This brief covers 11 films with (010) faces that contain oxygen. The band gap, surface energy, ionisation energy and electron affinity in the table come from my PBEsol calculations in GPAW 26.7.0.

| crystal | crystal structure | film | band gap (eV) | surface energy (J/m²) | ionisation energy (eV) | electron affinity (eV) |
|---|---|---|---|---|---|---|
| SiGeO4(010) | Pmn2_1 | 17.3 Å | 3.0 | 1.0 | 8.3 | 5.3 |
| SiGeN2O(010) | Cm | 7.5 Å | 1.6 | 2.0 | 6.3 | 4.7 |
| MgZn2O3(010) | Imm2 | 14.5 Å | 1.6 | 1.1 | 6.2 | 4.6 |
| MgZn3O4(010) | Cm | 8.1 Å | 1.7 | 1.2 | 5.9 | 4.2 |
| MgZnO2(010) | C2/m | 6.0 Å | 1.0 | 1.9 | 5.0 | 3.9 |
| ScInCu2O4(010) | C2/m | 8.1 Å | 0.8 | 1.0 | 4.4 | 3.6 |
| BaHfAg2O4(010) | C2/m | 5.1 Å | 1.0 | 0.8 | 4.0 | 3.0 |
| Mg2SiO4(010) | Pbam | 8.8 Å | 3.7 | 1.7 | 5.9 | 2.3 |
| TiO2(010) | P2_1/c | 9.7 Å | 2.0 | 2.2 | 4.2 | 2.2 |
| SrSO3(010) | P2_1/m | 10.5 Å | 3.9 | 0.6 | 5.8 | 2.0 |
| SrCa3O4(010) | C2/m | 3.4 Å | 2.3 | 1.1 | 3.7 | 1.4 |

Of all entries, SiGeO4(010) shows the largest electron affinity, 5.3 eV. At the other end is SrCa3O4(010), with 1.4 eV. Crystals with a higher ionisation energy mostly have a larger electron affinity as well, though not in every case. SrSO3(010) and BaHfAg2O4(010) do not fit the tendency. With 5.8 eV against 4.0 eV, SrSO3(010) has the higher ionisation energy, while its electron affinity of 2.0 eV is smaller than the 3.0 eV of BaHfAg2O4(010). The tendency also fails for Mg2SiO4(010) and MgZnO2(010). I get 5.9 eV and 5.0 eV for the ionisation energy, so Mg2SiO4(010) has the higher ionisation energy, but I get 2.3 eV and 3.9 eV for the electron affinity, so its electron affinity is smaller. MgZn3O4(010) and SrSO3(010) share almost the same ionisation energy, at 5.9 eV and 5.8 eV, but their electron affinity differs, 4.2 eV for MgZn3O4(010) and 2.0 eV for SrSO3(010). Averaged over the 3 crystals that contain zinc, the electron affinity is 4.2 eV, against 3.1 eV for the rest.